This table lists 19 crystals that contain selenium with their effective hole mass and band gap. All values were calculated with LDA (VWN) in FLEUR. Before these calculations, the crystal structures had been relaxed with PBEsol.

| crystal | structure | hole mass (mₑ) | band gap (eV) |
|---|---|---|---|
| Zn2TeSe | P3m1 | 0.175 | 0.354 |
| ZnSe | zinc blende | 0.203 | 1.107 |
| ZnCdSeS | Pmm2 | 0.210 | 0.768 |
| CdPb3Se2S2 | R3m | 0.246 | 0.379 |
| MgZnSe2 | R3m | 0.293 | 1.440 |
| MgZnSe2 | P3m1 | 0.317 | 1.450 |
| MgBeSe2 | R-3m | 0.416 | 0.893 |
| CdPbSeS | R3m | 0.417 | 0.444 |
| ZnPbSe2 | P3m1 | 0.431 | 0.460 |
| BeSe | wurtzite | 0.436 | 3.074 |
| AlInTl2Se4 | I-42m | 0.460 | 0.394 |
| Mg3PbSe2S2 | Cmmm | 0.491 | 1.068 |
| LaCuSeO | P4/nmm | 0.529 | 1.415 |
| Mg3Se2S | P3m1 | 0.560 | 2.448 |
| SrLi4Se2I2 | P4/mmm | 0.648 | 1.923 |
| Li6SeS2 | I4/mmm | 0.689 | 2.954 |
| NaLiSe | P4/nmm | 0.720 | 2.346 |
| CsLiSe | P4/nmm | 0.912 | 2.323 |
| KNaSe | P4/nmm | 2.366 | 1.869 |

The largest effective hole mass in the table belongs to KNaSe, at 2.366 mₑ, and the smallest to Zn2TeSe, at 0.175 mₑ. Crystals with a larger band gap mostly have a larger effective hole mass as well, though the rule does not hold for every pair. For ZnSe and AlInTl2Se4 the tendency is reversed: band gap 1.107 eV against 0.394 eV, effective hole mass 0.203 mₑ against 0.460 mₑ, so ZnSe has the larger band gap but the smaller effective hole mass. Usually, LDA (VWN) underestimates band gaps relative to measured ones.